This entry collects calculated values of the Debye temperature and Young's modulus for 10 crystals of space group R-3. All calculations were carried out in VASP at the PBE level.

| crystal | elastic Debye temperature (K) | Young's modulus (GPa) |
|---|---|---|
| Li2NbAsO6 | 767.1 | 281.2 |
| Li2NbVO6 | 744.8 | 242.9 |
| WSO6 | 706.2 | 306.3 |
| Li2NbSbO6 | 661.6 | 240.3 |
| Li2WGeO6 | 644.4 | 266.2 |
| Li2NbBiO6 | 517.4 | 184.2 |
| LaScB2O6 | 500.7 | 131.0 |
| Sc2SnPbO6 | 423.8 | 146.9 |
| ZnSiCl6 | 270.7 | 39.1 |
| CaPdBr6 | 153.5 | 23.2 |

For most pairs of crystals in the table, the one with the higher Young's modulus also has the higher Debye temperature. One departure from this pattern concerns WSO6 and Li2NbAsO6. The Young's modulus of WSO6 is higher (306.3 GPa against 281.2 GPa), while its Debye temperature is lower (706.2 K against 767.1 K).